Density and volume per atom of crystals of space group P6/mmm that contain platinum from calculation

Using the unnamed code with PBE, we calculated the density and volume per atom of 11 crystals of space group P6/mmm that contain platinum, and the results are collected in the table. Values of mean atomic mass follow from the formula alone.

```
crystal   mean atomic mass (u)  density (g/cm³)  volume per atom (Å³)
Pt2F3                       89            10.14                 14.65
Pt2F                       136            15.35                 14.75
PtSi4Ge                     63             6.48                 16.24
Pt2Ru                      164            16.73                 16.25
CaPtH2                      59             6.01                 16.38
PdPt2                      166            16.43                 16.73
Pt2As                      155            15.12                 17.03
PtGe                       134            12.81                 17.35
Pt2Te                      173            15.14                 18.93
Al6Pt                       51             4.06                 20.87
Ti2PtTe2                   109             7.61                 23.82
```

Ti2PtTe2 has the largest volume per atom in the table, at 23.82 Å³, and Pt2F3 the smallest, at 14.65 Å³. Here, density and volume per atom show no consistent connection. Mean atomic mass over volume per atom gives the density. For mass in u and volume in Å³, a factor of 1.6605 converts the result to g/cm³. Close in density, at 15.35 g/cm³ and 15.14 g/cm³, the crystals Pt2F and Pt2Te still differ markedly in volume per atom, with 14.75 Å³ and 18.93 Å³.